### Volume per atom and density of crystals of space group Immm

The volume per atom and density in this table were calculated for 10 crystals of space group Immm with MACE-MPA-0. The calculations were run in MACE. The mean atomic mass is taken from the formula of each crystal, not from the calculations.

\begin{tabular}{lrrr}
\hline
crystal & mean atomic mass (u) & volume per atom (Å³) & density (g/cm³) \\
\hline
IrRu2 & 131.5 & 14.21 & 15.36 \\
InBi & 161.9 & 30.61 & 8.78 \\
Hf3SnO8 & 65.2 & 12.74 & 8.50 \\
TiTa2NbO8 & 52.6 & 11.77 & 7.41 \\
CoWMo2Si8 & 54.9 & 13.17 & 6.93 \\
Sb2Te3 & 125.3 & 32.26 & 6.45 \\
Ba3SrBi2 & 152.9 & 44.21 & 5.74 \\
Mg3Zn2Se5 & 59.9 & 20.22 & 4.92 \\
Co2NiSi6 & 38.3 & 13.07 & 4.87 \\
Rb5Br2Cl3 & 69.3 & 39.19 & 2.94 \\
\hline
\end{tabular}

As a rule, though with some exceptions, the crystals with the higher mean atomic masses also have the larger volumes per atom. For IrRu2 (mean atomic mass 131.5 u, volume per atom 14.21 Å³) and Rb5Br2Cl3 (mean atomic mass 69.3 u, volume per atom 39.19 Å³), the tendency fails: the higher mean atomic mass belongs to IrRu2, yet its volume per atom is smaller. Among these crystals, Ba3SrBi2 has the largest volume per atom, at 44.21 Å³, and TiTa2NbO8 the smallest, at 11.77 Å³.